# Results for crystals that contain silicon: volume per atom and density

For 14 crystals that contain silicon, volume per atom and density were calculated with revPBE using VASP 6.6.1. The results are given below. Mean atomic masses are derived from the formulas, not from the calculations.

```
crystal             volume per atom (Å³)  density (g/cm³)  mean atomic mass (u)
LaIrSi3 (I4mm)                      18.5            7.473                 83.08
WSi2 (P6_222)                       13.7            9.676                 80.00
HfIn4SiO6 (P1)                      21.1            4.985                 63.49
Ni3Si (Cu3Au type)                  11.0            7.733                 51.04
MoSi2 (P6_222)                      13.7            6.169                 50.71
Ni2Si (Pnma)                        11.2            7.170                 48.49
HfSiO4 (I4_1/amd)                   11.1            6.734                 45.10
NiSi (P2_13)                        11.7            6.163                 43.39
NiSi (Pmmn)                         11.9            6.075                 43.39
SiC (wurtzite)                      10.6            3.144                 20.05
Si3N4 (P-43m)                       10.2            3.272                 20.04
SiO2 (P4_12_12)                     15.8            2.106                 20.03
SiO2 (P4_32_12)                     15.8            2.109                 20.03
SiO2 (P6_422)                       14.2            2.345                 20.03
```

Of all entries, WSi2 shows the highest density (9.676 g/cm³) and SiO2 (P4_12_12) the lowest (2.106 g/cm³). Where the mean atomic mass is higher, the density is usually higher too. Compared with HfSiO4, HfIn4SiO6 has a higher mean atomic mass (63.49 u against 45.10 u) but a lower density (4.985 g/cm³ against 6.734 g/cm³), contrary to the tendency. Comparing HfIn4SiO6 and HfSiO4: HfIn4SiO6 has the heavier atoms but also the larger volume per atom (21.1 Å³ against 11.1 Å³). Since density is mean atomic mass divided by volume per atom, the volume difference decides, and HfIn4SiO6 is less dense.